For 13 crystals of three elements we have calculated the mean nearest-neighbour distance and formation energy with LDA, using the unnamed code, and the results are collected in the following table. One column stands apart: the mean atomic mass is fixed by the formula and is not a result of the calculations.

| crystal | structure | mean nearest-neighbour distance (Å) | mean atomic mass (u) | formation energy (eV/atom) |
|---|---|---|---|---|
| CoNiGe2 | Pmc2_1 | 2.290 | 65.72 | -0.3776 |
| Fe5Co4Pt | P4/mmm | 2.411 | 71.00 | 0.0034 |
| CoP6Te2 | P-62m | 2.453 | 55.55 | 0.3271 |
| NbVNi4 | Pmmn | 2.473 | 63.10 | -0.2678 |
| Fe3ReGe8 | C222 | 2.489 | 77.90 | -0.1100 |
| InMo3S3 | P6_3/m | 2.531 | 71.26 | -0.6331 |
| In3AsP2 | P3m1 | 2.536 | 80.22 | -0.2046 |
| LaNiSi | I4_1md | 2.541 | 75.23 | -0.7290 |
| NbSbSe4 | Cmmm | 2.571 | 88.43 | -0.2907 |
| Zr3HfSe8 | P-4m2 | 2.648 | 90.33 | -1.0978 |
| Y2GaP3 | P-6m2 | 2.697 | 56.74 | -0.9137 |
| In4Bi3Sb | P-43m | 2.836 | 151.00 | 0.0188 |
| Ga5Sb4As | P4/mmm | 2.942 | 91.06 | 0.1379 |

- Of all the crystals in the table, Ga5Sb4As has the largest mean nearest-neighbour distance, 2.942 Å, and CoNiGe2 the smallest, 2.290 Å.
- Crystals with a larger mean nearest-neighbour distance tend to have a higher mean atomic mass as well, though the rule is not without exceptions.
- Y2GaP3 is an exception: its mean nearest-neighbour distance is larger than that of Fe3ReGe8 (2.697 Å against 2.489 Å), yet its mean atomic mass is lower, 56.74 u against 77.90 u.